## Crystals that contain oxygen: calculated density, band gap and volume per atom

The table lists 17 crystals that contain oxygen with their density, band gap and volume per atom, calculated with PBE+rVV10L in VASP. The mean atomic mass is not a result of the calculations. It follows from the formula.

```
crystal	structure	density (g/cm³)	band gap (eV)	volume per atom (Å³)	mean atomic mass (u)
SiCO4	F-43m	2.134	5.57	13.5	17.35
MgH2O2	P-3m1	2.396	4.30	8.1	11.66
SnSiO4	F-43m	2.575	2.80	22.7	35.13
Si2CO6	C2	2.892	6.07	10.5	18.24
SrTiO3	Amm2	4.996	1.91	12.2	36.70
ZnSiO3	R-3	5.081	3.65	9.2	28.29
NaGaO2	P4/mmm	5.099	0.00	10.2	31.18
CoAsO3	P4mm	5.672	0.00	10.6	36.37
ZnGeO3	R-3	5.989	2.02	10.3	37.20
ZnSnO3	R-3	6.549	1.29	11.8	46.42
GeSn3O8	C2/m	6.561	0.68	11.7	46.40
WO3	ReO3 type	6.863	0.59	14.0	57.96
BaSnO3	cubic perovskite	6.960	0.46	14.5	60.81
BaSnO3	Imma	7.009	0.81	14.4	60.81
LiTaO3	R-3c	7.255	3.24	10.8	47.18
TiRuPb2O6	I4/m	8.924	0.00	12.3	65.93
HfWO4	P4/mmm	11.390	0.00	10.4	71.05
```

Comparing any two crystals, the one with the higher mean atomic mass usually has the smaller band gap. The tendency does not hold for LiTaO3 and NaGaO2. Although LiTaO3 has the higher mean atomic mass, 47.18 u compared with 31.18 u, its band gap of 3.24 eV is larger than the 0.00 eV of NaGaO2.

A second case of this kind involves BaSnO3 (Imma) and CoAsO3. Here BaSnO3 (Imma) has the higher mean atomic mass (60.81 u versus 36.37 u), and still the band gap of BaSnO3 (Imma), 0.81 eV, is larger than that of CoAsO3, 0.00 eV. One element descends its group in the series ZnSiO3 3.65 eV, ZnGeO3 2.02 eV, ZnSnO3 1.29 eV, and the band gap becomes smaller at each step.